Runs with PBE in CP2K give the minimum direct gap, mean nearest-neighbour distance and effective electron mass of 9 crystals that contain aluminium shown below.

| crystal | structure | minimum direct gap (eV) | mean nearest-neighbour distance (Å) | electron mass (mₑ) |
|---|---|---|---|---|
| AlBN2 | P3m1 | 5.1 | 1.650 | 0.499 |
| LiAlS2 | Pmmm | 0.8 | 2.385 | 0.521 |
| LaYAl2O6 | P-3m1 | 3.7 | 1.960 | 0.400 |
| ScNb2AlO8 | Cm | 3.6 | 1.909 | 1.166 |
| Al2GaIn3As3P3 | Cm | 0.7 | 2.458 | 0.057 |
| YAlO3 | I4/mcm | 3.7 | 1.978 | 0.645 |
| YAlN2 | R-3m | 2.1 | 2.223 | 0.320 |
| AlInS3 | R3c | 1.4 | 2.441 | 0.125 |
| Al4AsP3 | R3m | 2.2 | 2.395 | 0.336 |

Across the table, mean nearest-neighbour distances and effective electron masses mostly move in opposite directions. Exceptions exist, among them LiAlS2 and LaYAl2O6. The mean nearest-neighbour distance of LiAlS2 is larger (2.385 Å versus 1.960 Å), while its effective electron mass is larger (0.521 mₑ versus 0.400 mₑ). Compare also YAlO3 with AlBN2: the larger mean nearest-neighbour distance belongs to YAlO3 at 1.978 Å, against 1.650 Å for AlBN2, yet YAlO3 has the larger effective electron mass, 0.645 mₑ against 0.499 mₑ. Of the crystals listed, 3 contain oxygen. Their mean effective electron mass is 0.737 mₑ, that of the others 0.310 mₑ. The effective electron mass is largest for ScNb2AlO8, at 1.166 mₑ, and smallest for Al2GaIn3As3P3, at 0.057 mₑ.